The table below lists 9 crystals of space group P4/mmm with their net spin moment per atom and density of states near the Fermi level, all calculated with PBE in CP2K 2026.2.

| crystal | net moment per atom (μB) | DOS within 0.2 eV of the Fermi level (states/eV per atom) |
|---|---|---|
| Sr2NbFeO6 | 0.418 | 0.239 |
| Sr2NbVO6 | 0.187 | 0.252 |
| Mn2TeSe | 2.419 | 0.357 |
| Al5NiW2 | 0.000 | 0.590 |
| CsLiCoF4 | 0.429 | 0.657 |
| Fe6SiGe | 1.637 | 0.725 |
| AlCo2Ag | 0.670 | 1.124 |
| FeNiAu2 | 0.959 | 1.161 |
| TaNbNi6 | 0.171 | 1.559 |

The net spin moment per atom and the density of states near the Fermi level appear unrelated in this table, at least in any clear way. The mean density of states near the Fermi level is 1.103 states/eV per atom for the group of 3 crystals that contain nickel, against 0.559 states/eV per atom outside that group. Of all the crystals listed, TaNbNi6 has the highest density of states near the Fermi level at 1.559 states/eV per atom, while Sr2NbFeO6 has the lowest at 0.239 states/eV per atom.